## Distance to the site's neighbours and change in volume per atom of molybdenum-doped crystals

For 10 molybdenum-doped crystals, the distance to the site's neighbours and change in volume per atom were calculated with MACE-MPA-0 using MACE. The results are given in the table.

```
crystal    crystal structure                      defect  mean distance to neighbours (Å)  change in volume (%)
ZrTaB4                P6/mmm  Mo-doped, cell of 24 atoms                             2.51                  -1.6
ZnSnP2                 I-42d  Mo-doped, cell of 40 atoms                             2.35                  -1.1
NbNi3                   Pmmn  Mo-doped, cell of 32 atoms                             2.58                  -0.6
TaVO5                   Pnma  Mo-doped, cell of 28 atoms                             1.98                  -0.6
HfTaNbC3                I4mm  Mo-doped, cell of 30 atoms                             2.26                  -0.5
TaNbN2                Cmc2_1  Mo-doped, cell of 32 atoms                             2.24                  -0.4
Nb3Ge                  Pm-3n  Mo-doped, cell of 32 atoms                             2.98                  -0.4
ZrHfTi2N4               C2/m  Mo-doped, cell of 32 atoms                             2.24                   0.3
Ru3Re               P6_3/mmc  Mo-doped, cell of 24 atoms                             2.73                   0.4
Cu2O                   Pn-3m  Mo-doped, cell of 48 atoms                             2.09                   1.0
```

The data give no indication of a systematic dependence of the change in volume per atom on the distance to the site's neighbours. Among the listed crystals, the distance to the site's neighbours is largest for Mo-doped Nb3Ge (2.98 Å) and smallest for Mo-doped TaVO5 (1.98 Å).